This table holds maximum atomic spin moment and maximum atomic orbital moment of 11 point defects in crystals that contain aluminium. Each value is a PBEsol+SOC result from VASP. The crystal structures were relaxed beforehand with r2SCAN.

| crystal | crystal structure | defect | max. spin moment of an atom (μB) | max. orbital moment of an atom (μB) |
|---|---|---|---|---|
| AlN | zinc blende | Li-doped, cell of 54 atoms | 0.3 | 0.00 |
| Sc3Al4GaN8 | Cm | Al vacancy (site 1 of 4), cell of 31 atoms | 0.3 | 0.00 |
| Mg2AlAgS4 | I-42m | Cu-doped, cell of 40 atoms | 0.3 | 0.07 |
| AlAgS2 | I-42d | Ti-doped, cell of 32 atoms | 0.8 | 0.03 |
| Al2O3 | R-3c | Au-doped, cell of 40 atoms | 0.8 | 0.28 |
| Li3AlGa2O6 | C2/m | Ni-doped, cell of 48 atoms | 0.9 | 0.07 |
| Al2Ru | Fddd | 12.5% Mn | 1.2 | 0.09 |
| AlAs | zinc blende | Nb-doped, cell of 54 atoms | 1.2 | 0.07 |
| AlP | zinc blende | V-doped, cell of 54 atoms | 1.8 | 0.04 |
| AlGaPN | Pmn2_1 | 25% Mn | 3.3 | 0.00 |
| MgAl2O4 | Cmcm | Fe-doped, cell of 42 atoms | 3.5 | 0.07 |

No clear link between maximum atomic spin moment and maximum atomic orbital moment appears here.